Density, formation energy and mean nearest-neighbour distance for a set of crystals that contain zinc

This table gives density, formation energy and mean nearest-neighbour distance for 9 crystals that contain zinc. None of these values are measured. They come from PBE calculations carried out in the unnamed plane-wave code. Unlike the other columns, the mean atomic mass follows from the chemical formula and needs no calculation. With PBE, calculated volumes are usually a little larger than measured, and the densities correspondingly a little too low.

| crystal | density (g/cm³) | formation energy (eV/atom) | mean nearest-neighbour distance (Å) | mean atomic mass (u) |
|---|---|---|---|---|
| ZnPb3 (Fm-3m) | 9.93 | 0.12 | 3.3417 | 172 |
| ZnPt3S6 (Cmmm) | 7.47 | -0.33 | 2.3747 | 84 |
| Zn6GaSb (P-6m2) | 6.65 | 0.12 | 2.7483 | 73 |
| ZnPbTe2 (P-4m2) | 5.74 | -0.28 | 2.8265 | 132 |
| Mg4ZnCd2O7 (Cm) | 5.40 | -1.94 | 2.1160 | 36 |
| ZnCdSe2 (R3m) | 5.25 | -0.65 | 2.5328 | 84 |
| Zn3Cd2Te2S3 (R3m) | 4.90 | -0.54 | 2.5167 | 77 |
| Mg2ZnO3 (Immm) | 4.57 | -2.22 | 2.1251 | 27 |
| LiZnC12 (P6/mmm) | 1.91 | -0.05 | 1.7003 | 15 |

Of all the crystals listed, ZnPb3 has the largest mean nearest-neighbour distance, at 3.3417 Å. The smallest value belongs to LiZnC12, at 1.7003 Å. Crystals with a larger mean nearest-neighbour distance mostly have a higher mean atomic mass as well, though this is a tendency and not a strict rule. Zn6GaSb and ZnPt3S6 go against this trend. Zn6GaSb has the larger mean nearest-neighbour distance of the two (2.7483 Å against 2.3747 Å), yet its mean atomic mass (73 u) is lower than that of ZnPt3S6 (84 u).